Point defects in crystals that contain silicon: density of states near the Fermi level and outward shift of the neighbours

This table gathers calculated density of states near the Fermi level and outward shift of the neighbours for 15 point defects in crystals that contain silicon. The calculations were done in Quantum ESPRESSO with PBEsol.

```
crystal	crystal structure	defect	DOS within 0.4 eV of the Fermi level (states/eV per atom)	mean outward shift of neighbours (Å)
CrSi	P2_13	Cr vacancy, cell of 31 atoms	0.9	-0.04
BaSi2	P6/mmm	Ba vacancy, cell of 35 atoms	0.6	0.01
Ti5Si3C	P6_3/mcm	Si-on-C antisite, cell of 36 atoms	0.6	0.22
TiSi	Pnma	Si vacancy, cell of 31 atoms	0.6	-0.02
BaCaAu2Si2	Pmm2	Ca vacancy, cell of 23 atoms	0.5	0.22
TiTaNb2Si4	Pmm2	Ti vacancy, cell of 31 atoms	0.5	-0.08
PdPtSi	I-4m2	Pd-on-Pt antisite, cell of 24 atoms	0.4	0.01
TiSi2	Fddd	Ti vacancy, cell of 35 atoms	0.4	-0.04
NbReSi	P-62m	Si vacancy (6-fold site), cell of 26 atoms	0.4	-0.09
CoNiSi4	P4/mmm	Ni-on-Si antisite, cell of 24 atoms	0.4	-0.01
SiGeSn2	P3m1	Ge vacancy (next to 4 Sn), cell of 31 atoms	0.3	-0.48
Si5Ge3C2	R3m	C vacancy (site 2 of 2), cell of 29 atoms	0.2	-0.21
CaLi4MgSi2	R3m	Ca-on-Li antisite (next to 3 Li and 3 Si), cell of 32 atoms	0.2	0.19
WMoSi4	C2/m	Mo vacancy, cell of 35 atoms	0.1	-0.04
Si7C	P-4m2	Si-on-C antisite, cell of 32 atoms	0.1	0.29
```

For these crystals, the density of states near the Fermi level and the outward shift of the neighbours seem to vary independently of each other. The largest outward shift of the neighbours belongs to the Si-on-C antisite in Si7C (0.29 Å). The smallest outward shift of the neighbours belongs to the Ge vacancy in SiGeSn2 (−0.48 Å).